### Table of maximum atomic spin moment and volume per atom for crystals of four elements

The maximum atomic spin moment and volume per atom given here for 19 crystals of four elements are results of PBE calculations run in VASP. The mean atomic mass is fixed by the formula of each crystal.

```
crystal	mean atomic mass (u)	max. spin moment of an atom (μB)	volume per atom (Å³)
MnFeNi5Pt (Imma)	75	3.44	12.0
SrCu2B2O6 (I4/mcm)	30	0.59	13.0
Sr3Ni2Au6Sn3 (C2/m)	137	0.00	22.6
Ta5Cr3Al2C6 (P3m1)	74	1.80	12.0
CsV2AuPt (P2_1/c)	125	2.30	27.0
V2AgPd2Sb4 (I4/mmm)	101	2.58	21.6
LuFeB3C (Pbam)	46	0.00	8.8
Mn2ZnCdTe4 (R3m)	100	4.30	32.5
Zr9Mn7In12Tl2 (Fm-3m)	100	2.12	20.5
CoCu2SnS4 (C2)	54	2.06	19.7
MnZnCo4S8 (F-43m)	44	3.79	15.9
La2CoPtSi2 (Pmmn)	98	0.02	20.7
Ca3Co3Sn2Pb (Imm2)	82	1.08	21.6
La2Zn3Fe2Pb (Cmcm)	99	2.27	21.4
Ca2FeRh4C4 (Fmmm)	54	0.67	12.7
MnCoPtRu (P4mm)	103	3.39	13.4
V10CdFe2Sn3 (Pmmm)	68	2.02	14.9
Y5Fe4Rh11B4 (P4/mmm)	77	1.95	14.7
HfTi2VO8 (Cm)	38	0.93	12.7
```

Among these crystals, the volume per atom is largest for Mn2ZnCdTe4 (32.5 Å³) and smallest for LuFeB3C (8.8 Å³). As a tendency, the volume per atom increases with the mean atomic mass. MnFeNi5Pt and MnZnCo4S8 are one exception to this tendency: MnFeNi5Pt has the higher mean atomic mass (75 u against 44 u), yet its volume per atom is smaller (12.0 Å³ against 15.9 Å³). For the 3 crystals that contain carbon, the mean volume per atom is 11.2 Å³, against 19.0 Å³ for the rest.